## How point defects in crystals that contain oxygen compare in distance to the site's neighbours, maximum atomic spin moment and change in volume per atom

None of the numbers below were measured. The distance to the site's neighbours, maximum atomic spin moment and change in volume per atom of these 14 point defects in crystals that contain oxygen were calculated with PBEsol in the unnamed code.

```json
[
  {"crystal": "Ba2MnFeO6", "crystal structure": "P4/mmm", "defect": "4.17% F", "mean distance to neighbours (Å)": 2.0851, "max. spin moment of an atom (μB)": 2.776, "change in volume (%)": 1.077},
  {"crystal": "ZrO2", "crystal structure": "P4_2/nmc", "defect": "Mn-doped, cell of 24 atoms", "mean distance to neighbours (Å)": 1.8853, "max. spin moment of an atom (μB)": 2.551, "change in volume (%)": -1.077},
  {"crystal": "CsLiMoO4", "crystal structure": "F-43m", "defect": "Co-doped, cell of 28 atoms", "mean distance to neighbours (Å)": 1.8817, "max. spin moment of an atom (μB)": 1.824, "change in volume (%)": 0.903},
  {"crystal": "Al2NiO4", "crystal structure": "spinel", "defect": "Ti-doped, cell of 28 atoms", "mean distance to neighbours (Å)": 1.9735, "max. spin moment of an atom (μB)": 1.447, "change in volume (%)": 1.662},
  {"crystal": "MoO3", "crystal structure": "P2_1/c", "defect": "Rh-doped, cell of 32 atoms", "mean distance to neighbours (Å)": 1.9208, "max. spin moment of an atom (μB)": 0.949, "change in volume (%)": -3.702},
  {"crystal": "In2O3", "crystal structure": "R-3c", "defect": "25% Au", "mean distance to neighbours (Å)": 2.2144, "max. spin moment of an atom (μB)": 0.825, "change in volume (%)": 0.897},
  {"crystal": "SrSnO3", "crystal structure": "Imma", "defect": "16.7% P", "mean distance to neighbours (Å)": 2.4994, "max. spin moment of an atom (μB)": 0.492, "change in volume (%)": 15.293},
  {"crystal": "Y2O3", "crystal structure": "P-3m1", "defect": "5.56% As", "mean distance to neighbours (Å)": 2.6940, "max. spin moment of an atom (μB)": 0.371, "change in volume (%)": 6.726},
  {"crystal": "Ge2SnO6", "crystal structure": "C2", "defect": "Bi-doped, cell of 36 atoms", "mean distance to neighbours (Å)": 2.1128, "max. spin moment of an atom (μB)": 0.172, "change in volume (%)": 1.527},
  {"crystal": "SiGe3O8", "crystal structure": "C2", "defect": "Al-doped, cell of 24 atoms", "mean distance to neighbours (Å)": 1.7520, "max. spin moment of an atom (μB)": 0.150, "change in volume (%)": 2.700},
  {"crystal": "LaYNb2O8", "crystal structure": "C2", "defect": "25% Zr", "mean distance to neighbours (Å)": 2.0167, "max. spin moment of an atom (μB)": 0.145, "change in volume (%)": 0.699},
  {"crystal": "GaBO3", "crystal structure": "R-3c", "defect": "Be-doped, cell of 40 atoms", "mean distance to neighbours (Å)": 1.5227, "max. spin moment of an atom (μB)": 0.127, "change in volume (%)": 0.738},
  {"crystal": "Hf3SiO8", "crystal structure": "Immm", "defect": "Sb-doped, cell of 48 atoms", "mean distance to neighbours (Å)": 2.0916, "max. spin moment of an atom (μB)": 0.125, "change in volume (%)": 2.861},
  {"crystal": "SrSc2O4", "crystal structure": "Cmcm", "defect": "K-doped, cell of 42 atoms", "mean distance to neighbours (Å)": 2.5989, "max. spin moment of an atom (μB)": 0.114, "change in volume (%)": 0.375}
]
```

Ba2MnFeO6 with 4.17% F has the largest maximum atomic spin moment in the table, at 2.776 μB, and K-doped SrSc2O4 the smallest, at 0.114 μB. Sorting the crystals by maximum atomic spin moment does not bring any clear order to their distances to the site's neighbours. Be-doped GaBO3 and Sb-doped Hf3SiO8 have nearly the same maximum atomic spin moment, 0.127 μB and 0.125 μB, but clearly different distances to the site's neighbours: 1.5227 Å against 2.0916 Å.